# Calculated bulk modulus, refractive index and density for crystals of space group Pm-3m

For 6 crystals of space group Pm-3m, the table gives the bulk modulus, refractive index and density as calculated in VASP at the PBE level.

```
crystal   bulk modulus (GPa)  long-wavelength refractive index  density (g/cm³)
BaSr3F8                62.31                              1.50             4.33
Cs3KCl4                13.15                              1.53             2.87
Na4BrCl3               22.79                              1.60             2.40
Ba3CaBr8               25.97                              1.82             4.09
Sr4SeS3                46.58                              2.19             3.80
Ba3PbSe4               37.59                              2.75             5.50
```

Crystals with a higher density mostly have a higher bulk modulus as well. Cs3KCl4 and Na4BrCl3 run counter to this tendency. The density of Cs3KCl4 (2.87 g/cm³) exceeds that of Na4BrCl3 (2.40 g/cm³), whereas the bulk modulus of Cs3KCl4 (13.15 GPa) is lower than that of Na4BrCl3 (22.79 GPa). The bulk modulus ranges from 13.15 GPa for Cs3KCl4 to 62.31 GPa for BaSr3F8.